**Data set of films that contain lithium with surface energy and band gap**

The data set covers 10 films that contain lithium. For each of them it gives the surface energy and band gap, calculated with PBE using VASP.

<table>
<tr><th>crystal</th><th>crystal structure</th><th>film</th><th>surface energy (J/m²)</th><th>band gap (eV)</th></tr>
<tr><td>Li2CrO3(001)</td><td>C2/c</td><td>9.3 Å</td><td>1.184</td><td>0.508</td></tr>
<tr><td>LiYGa4(11-20)</td><td>P-6m2</td><td>8.7 Å</td><td>1.045</td><td>0.000</td></tr>
<tr><td>Li2O(110)</td><td>antifluorite</td><td>14.7 Å</td><td>0.925</td><td>3.449</td></tr>
<tr><td>LiAl3(100)</td><td>I4/mmm</td><td>12.1 Å</td><td>0.901</td><td>0.000</td></tr>
<tr><td>Li2WGeO6(11-20)</td><td>R-3</td><td>10.1 Å</td><td>0.898</td><td>2.148</td></tr>
<tr><td>LiAg(110)</td><td>CsCl type</td><td>13.4 Å</td><td>0.609</td><td>0.000</td></tr>
<tr><td>BaLi2Si(100)</td><td>Pmmn</td><td>4.7 Å</td><td>0.478</td><td>0.150</td></tr>
<tr><td>LiCdAs(110)</td><td>half-Heusler</td><td>11.2 Å</td><td>0.473</td><td>0.385</td></tr>
<tr><td>Li3PS4(100)</td><td>I-42m</td><td>14.0 Å</td><td>0.439</td><td>2.014</td></tr>
<tr><td>LiCuCl2(11-20)</td><td>P3m1</td><td>3.9 Å</td><td>0.102</td><td>2.499</td></tr>
</table>

No clear connection between band gap and surface energy can be seen in these data. At the top end of the surface energy range stands Li2CrO3(001) with 1.184 J/m². The bottom end is LiCuCl2(11-20) with 0.102 J/m².